Computed density and volume per atom for crystals of the CsCl type

Using UPET at the PET-OMAD-S level, we calculated the density and volume per atom of 7 crystals of the CsCl type. The table summarizes the results. Mean atomic masses follow from the composition and are not outputs of the calculations.

| crystal | density (g/cm³) | volume per atom (Å³) | mean atomic mass (u) |
|---|---|---|---|
| CsH | 4.3 | 26.0 | 67 |
| InCu | 8.9 | 16.7 | 89 |
| NbIn | 9.0 | 19.1 | 104 |
| AlOs | 13.5 | 13.4 | 109 |
| AlIr | 13.6 | 13.4 | 110 |
| InAg | 9.2 | 20.1 | 111 |
| InAu | 12.9 | 20.1 | 156 |

In most cases, the volume per atom is smaller where the density is higher. InAu departs from this trend: its density of 12.9 g/cm³ exceeds the 8.9 g/cm³ of InCu, yet its volume per atom of 20.1 Å³ is larger than the 16.7 Å³ of InCu. A larger volume per atom would lower the density of InAu, but its atoms weigh 156 u on average, compared with 89 u for InCu. The heavier atoms make InAu the denser of the two.